**A table of density and volume per atom for crystals of three elements**

The table below lists the density and volume per atom of 9 crystals of three elements, calculated with PBE in VASP. Unlike the other columns, the mean atomic mass comes from the chemical formula, not from the calculations.

```
crystal,structure,density (g/cm³),mean atomic mass (u),volume per atom (Å³)
K2HBr,P-6m2,2.1,40,31.22
BiFeO3,R3c,8.3,63,12.51
RbNa3Te2,I4/mmm,2.2,68,51.89
Cd3HgO4,Pm-3m,8.9,75,14.04
In4SbAs3,P-4m2,5.3,101,31.27
ZnSi2Pb2,I4/mmm,7.7,107,23.08
Ba3SbP,Pm-3m,4.1,113,45.69
SnPb2Se3,P-3m1,7.3,128,29.34
CaNdAu3,P4mm,9.0,155,28.70
```

In most cases a crystal with a higher density than another has a smaller volume per atom. An exception is Ba3SbP: its density is higher than that of K2HBr (4.1 g/cm³ against 2.1 g/cm³), yet its volume per atom is larger (45.69 Å³ against 31.22 Å³).

Ba3SbP is denser than K2HBr even with a larger volume per atom, since its atoms weigh more on average: 113 u for Ba3SbP and 40 u for K2HBr. Start with the extremes: the density is highest for CaNdAu3, at 9.0 g/cm³, and lowest for K2HBr, at 2.1 g/cm³. Densities from PBE are usually slightly too low, because its volumes are slightly larger than measured.